**Mean nearest-neighbour distance and density of states near the Fermi level computed for crystals of three elements**

What follows is a table of mean nearest-neighbour distance and density of states near the Fermi level for 13 crystals of three elements, computed with mBEEF in VASP. I should add that the mean atomic mass was not calculated in the runs. You get it from the formula alone.

```
crystal                    mean nearest-neighbour distance (Å)  DOS within 0.2 eV of the Fermi level (states/eV per atom)  mean atomic mass (u)
AlRu3W2 (P4/mmm)                                         2.616                                                        0.8                   116
Ta2VC3 (P-3m1)                                           2.160                                                        0.4                    75
BaTaO3 (cubic perovskite)                                2.214                                                        0.2                    73
AlRu3Mo2 (P4/mmm)                                        2.613                                                        0.8                    87
Ta2Al3Pt (R-3m)                                          2.616                                                        0.4                   106
HfTi5Ge4 (P4/m)                                          2.600                                                        0.8                    71
Ti2VC3 (P-3m1)                                           2.118                                                        0.3                    30
Al2Ru3Mo3 (R32)                                          2.481                                                        0.7                    81
In2Au2Pd (P-3m1)                                         2.738                                                        0.4                   146
BaNbO3 (cubic perovskite)                                2.219                                                        0.3                    56
VIrO4 (Cmmm)                                             1.943                                                        0.5                    51
Nb6AlPb (Pm-3)                                           2.613                                                        1.3                    99
BaScO3 (cubic perovskite)                                2.279                                                        1.1                    46
```

The mean nearest-neighbour distance and the mean atomic mass mostly move together in this table, with a larger mean nearest-neighbour distance usually meaning a higher mean atomic mass. Compare BaScO3 with Ta2VC3: the mean nearest-neighbour distance is 2.279 Å for BaScO3 and 2.160 Å for Ta2VC3, so BaScO3 has the larger mean nearest-neighbour distance. Even so, its mean atomic mass of 46 u is lower than the 75 u of Ta2VC3. In2Au2Pd has the largest mean nearest-neighbour distance in the table, at 2.738 Å. The smallest mean nearest-neighbour distance belongs to VIrO4, at 1.943 Å.